We calculate the band gap and bulk modulus of 12 crystals of space group Imm2. We use GFN1-xTB and run the calculations in tblite. The table below shows the results. The mean atomic mass is not a calculated result. It follows from the formula alone.

```
crystal    band gap (eV)  mean atomic mass (u)  bulk modulus (GPa)
B3PN2               3.20                 15.24               271.8
SiC3                0.79                 16.03               300.6
SiGeC14             3.15                 16.80               380.4
B5P3N2              2.12                 17.50               220.5
B3P2N               2.08                 18.06               207.9
B5As2N3             1.36                 24.59               242.1
B3AsP2              1.77                 28.22               158.6
B5As3N2             1.35                 30.68               206.5
Si8GeC              0.18                 30.93               101.2
Si4GeSnC4           0.00                 35.17               166.6
W3MoSe2S6           1.15                 83.15                58.5
Ge9Pb               0.00                 86.09                64.7
```

The bulk modulus ranges from 58.5 GPa for W3MoSe2S6 to 380.4 GPa for SiGeC14. The bulk modulus and the mean atomic mass tend to move in opposite directions. A higher bulk modulus usually goes with a lower mean atomic mass. B3PN2 has a bulk modulus of 271.8 GPa and a mean atomic mass of 15.24 u. SiGeC14 has a higher bulk modulus, 380.4 GPa. Its mean atomic mass, 16.80 u, is nonetheless higher. This pair goes against the trend.